Listed below are 11 crystals of space group P3 that contain tin together with their density and lattice parameter a. These values were obtained from calculations with MACE-MPA-0 performed in MACE 0.3.16.

```
crystal      density (g/cm³)  a (Å)
SiGe2SnO8                3.1   5.31
GeSn3O8                  3.3   5.65
Ti2GeSnO8                2.5   5.70
Si9SnC2                  3.1   6.31
Si2GeSnSe8               3.1   6.52
Si9Sn2C                  3.4   6.71
Na2SnBiAsS6              3.9   6.73
Tl2SnBiAsS6              5.4   6.81
K2SnBiAsS6               3.7   6.83
Si2GeSnTe8               3.5   6.98
Si3Sn                    3.5   7.02
```

Crystals with a higher density generally also had a larger lattice parameter a. This did not hold for Tl2SnBiAsS6 and Si3Sn. The density of Tl2SnBiAsS6, 5.4 g/cm³, exceeded that of Si3Sn, 3.5 g/cm³, but the lattice parameter a of Tl2SnBiAsS6 was smaller, at 6.81 Å against 7.02 Å.